## Change in volume per atom and maximum gap near the Fermi level of point defects in crystals that contain silver, computed values

The change in volume per atom and maximum gap near the Fermi level of the 13 point defects in crystals that contain silver in the following table are calculated values, obtained with r2SCAN as implemented in the unnamed plane-wave code.

| crystal | crystal structure | defect | change in volume (%) | max. gap near the Fermi level (eV) |
|---|---|---|---|---|
| GaCd2AgTe4 | I-42m | In-doped, cell of 32 atoms | 1.307 | 0.9 |
| AgGaS2 | I-42d | 25% In | 3.446 | 1.3 |
| Zn2GaAgSe4 | I-42m | Sn-doped, cell of 32 atoms | 2.479 | 0.9 |
| Cu2AgPS4 | Pmn2_1 | Au-doped, cell of 32 atoms | 2.109 | 1.6 |
| AgMo2BiO8 | I-4 | W-doped, cell of 24 atoms | 0.246 | 2.4 |
| BaLiAgGeSe4 | I-4 | Ga-doped, cell of 32 atoms | −0.617 | 1.2 |
| AlAgO2 | P6_3/mmc | 25% As | 6.112 | 1.0 |
| Ga2CuAgTe2Se2 | C2 | 25% Zn | −0.798 | 0.5 |
| AlAgS2 | P3m1 | 5.56% Se | 0.990 | 2.2 |
| Cd2AgCCl | P4mm | Hg-doped, cell of 30 atoms | 1.088 | 1.0 |
| BeAg2SiS4 | I-4 | Sb-doped, cell of 40 atoms | 2.724 | 1.2 |
| VAg3Te4 | P-43m | Se-doped, cell of 32 atoms | −0.761 | 0.6 |
| Ag2HgSiSe2S2 | C2 | Te-doped, cell of 32 atoms | 1.151 | 0.5 |

Across these entries, the maximum gap near the Fermi level does not follow the change in volume per atom in any recognizable way. A mean change in volume per atom of −0.084 % is found for the 3 crystals that contain tellurium, against 1.973 % for all other entries. The change in volume per atom is largest for AlAgO2 with 25% As, at 6.112 %, and smallest for Ga2CuAgTe2Se2 with 25% Zn, at −0.798 %.